This table gives calculated values, not measured ones: the gap between filled and empty levels and maximum atomic spin moment of 7 point defects in crystals that contain selenium, obtained with HSE06 in VASP. All calculations use structures relaxed beforehand with r2SCAN.

```
crystal,crystal structure,defect,gap between filled and empty levels (eV),max. spin moment of an atom (μB)
InCuSe2,I-42d,"Ni-doped, cell of 32 atoms",0.5,0.929
Zn4CdTeSe4,R3m,"Se vacancy (site 1 of 4), cell of 29 atoms",0.5,0.000
MnSe2O6,P2_1/c,12.5% Sb,1.8,2.968
Sn4Se3S5,R3m,"Nb-doped, cell of 24 atoms",0.3,0.665
Cr4AlCuSe8,F-43m,6.25% I,0.0,3.400
Fe2Se3O9,P6_3/m,"Fe vacancy, cell of 27 atoms",1.2,4.197
MgMnCr4Se8,F-43m,"Cr vacancy, cell of 27 atoms",0.0,4.404
```

We find no clear link between the gap between filled and empty levels and the maximum atomic spin moment in this set.